### Calculated change in volume per atom and substitution energy for scandium-doped crystals

For 15 scandium-doped crystals, the table gives the change in volume per atom and substitution energy as calculated with MACE-MPA-0 in MACE.

```
crystal     crystal structure                                                                 defect  change in volume (%)  substitution energy (eV)
NiSi2                fluorite                                             Sc-doped, cell of 24 atoms                   4.5                      1.85
AlAgO2                   R-3m                                             Sc-doped, cell of 28 atoms                   3.2                     -0.79
MgTiB2O6                  R-3                                             Sc-doped, cell of 40 atoms                   2.8                     -0.10
Ba2AlOsO6               Fm-3m                                             Sc-doped, cell of 30 atoms                   2.1                     -0.47
WSi2                   I4/mmm                                             Sc-doped, cell of 27 atoms                   1.2                      0.69
Ta3Nb2VC3                P3m1                                             Sc-doped, cell of 36 atoms                   0.4                      0.23
HfSiC2                     Cm  Sc-doped, −1.5% biaxial strain in the (11-20) plane, cell of 32 atoms                   0.0                      0.66
Zr2HfTiSi4                 Pm                                             Sc-doped, cell of 32 atoms                  -0.1                      0.30
HfRh3              Cu3Au type                                             Sc-doped, cell of 32 atoms                  -0.2                      0.67
BaZrO3                 I4/mcm                                             Sc-doped, cell of 30 atoms                  -0.2                      1.53
HfN                 rock salt                                             Sc-doped, cell of 32 atoms                  -0.2                     -0.72
Ga3InO6                    R3                                             Sc-doped, cell of 40 atoms                  -0.6                     -4.80
YAlO3                    Imma                                             Sc-doped, cell of 40 atoms                  -0.6                      0.70
CaMgF4                 P4/mmm                                             Sc-doped, cell of 24 atoms                  -1.2                      0.72
SrCd2As2                P-3m1   Sc-doped, +1.2% biaxial strain in the (0001) plane, cell of 30 atoms                  -2.4                      1.34
```

Sc-doped NiSi2 tops the table in change in volume per atom with 4.5 %, while Sc-doped SrCd2As2 is at the bottom with -2.4 %. The substitution energy says little about the change in volume per atom in this set of crystals.

All defects are neutral. Their energies refer to atoms exchanged with the pure elements.